**Calculated Fermi velocities of crystals of space group R3m**

The table lists the Fermi velocities of 7 crystals of space group R3m, calculated with PBE+D3(BJ) in VASP. The geometries used here come from relaxations with PBE. The mean atomic mass needs no calculation beyond the formula itself.

| crystal | mean Fermi velocity (×10⁵ m/s) | mean atomic mass (u) |
|---|---|---|
| AlGaPN | 4.75 | 35.4 |
| LiSnTeSe | 6.07 | 83.1 |
| MgGeBiP | 7.60 | 84.2 |
| CuSnTeSe | 6.99 | 97.2 |
| AgSnTeSe | 7.97 | 108.3 |
| AuSnTeSe | 7.73 | 130.6 |
| AuSbTe2 | 8.07 | 143.5 |

Where the Fermi velocity is higher, the mean atomic mass is mostly higher too. The tendency does not hold for MgGeBiP and CuSnTeSe. Although MgGeBiP has the higher Fermi velocity of the two (7.60 ×10⁵ m/s, 6.99 ×10⁵ m/s), its mean atomic mass of 84.2 u is lower than the 97.2 u of CuSnTeSe. The Fermi velocity ranges from 4.75 ×10⁵ m/s for AlGaPN to 8.07 ×10⁵ m/s for AuSbTe2. The series CuSnTeSe 6.99 ×10⁵ m/s, AgSnTeSe 7.97 ×10⁵ m/s, AuSnTeSe 7.73 ×10⁵ m/s varies one element down a group, yet the Fermi velocity shows no steady trend. Compare MgGeBiP and AuSnTeSe: the Fermi velocity is 7.60 ×10⁵ m/s and 7.73 ×10⁵ m/s, practically the same, but the mean atomic mass is 84.2 u and 130.6 u.

Calculations of this kind do not show whether all of these crystals can be made, and some exist only on paper.